For 9 crystals that contain silicon, formation energy, density and volume per atom were calculated with SevenNet-l3i5, using SevenNet. The results are tabulated below. The mass column is derived from the formula alone.

| crystal | formation energy (eV/atom) | density (g/cm³) | mean atomic mass (u) | volume per atom (Å³) |
|---|---|---|---|---|
| MgSi2SnO7 (C2) | -2.46 | 4.0 | 28.29 | 11.6 |
| ZrSiSn2O8 (Cm) | -2.10 | 2.5 | 40.39 | 27.3 |
| Cu2SiO4 (I-42m) | -1.39 | 4.4 | 31.31 | 11.8 |
| CoNi3Si4 (Pm) | -0.52 | 6.0 | 43.42 | 12.1 |
| PdRu2Si3 (P4mm) | -0.44 | 7.9 | 65.47 | 13.8 |
| NbWSi4 (C2/m) | -0.44 | 7.5 | 64.85 | 14.3 |
| Ni4SiGe (P-6m2) | -0.41 | 8.1 | 55.91 | 11.4 |
| Co4SiGe (Pmc2_1) | -0.33 | 8.4 | 56.07 | 11.1 |
| Si5C (Cmc2_1) | 0.26 | 2.3 | 25.41 | 18.0 |

At the top of the volume per atom range is ZrSiSn2O8 with 27.3 Å³. At the bottom is Co4SiGe with 11.1 Å³. The table shows density falling as volume per atom rises. Crystals with a larger volume per atom mostly have a lower density. Compare PdRu2Si3 and MgSi2SnO7: volume per atom is 13.8 Å³ and 11.6 Å³, density is 7.9 g/cm³ and 4.0 g/cm³. So PdRu2Si3 has the larger volume per atom but the higher density. Despite more volume per atom, PdRu2Si3 is denser than MgSi2SnO7. Its atoms are heavier on average, 65.47 u against 28.29 u. With density equal to mean atomic mass over volume per atom, that explains the difference. NbWSi4 is also an exception: it has the larger volume per atom (14.3 Å³ against 11.8 Å³ for Cu2SiO4), yet its density is higher, at 7.5 g/cm³ against 4.4 g/cm³. The mean atomic mass of NbWSi4 is 64.85 u, compared with 31.31 u for Cu2SiO4. This is why NbWSi4 ends up denser although each of its atoms takes more room. Density is mean atomic mass over volume per atom. Similar volume per atom does not mean similar density. MgSi2SnO7: 11.6 Å³, 4.0 g/cm³. Ni4SiGe: 11.4 Å³, 8.1 g/cm³.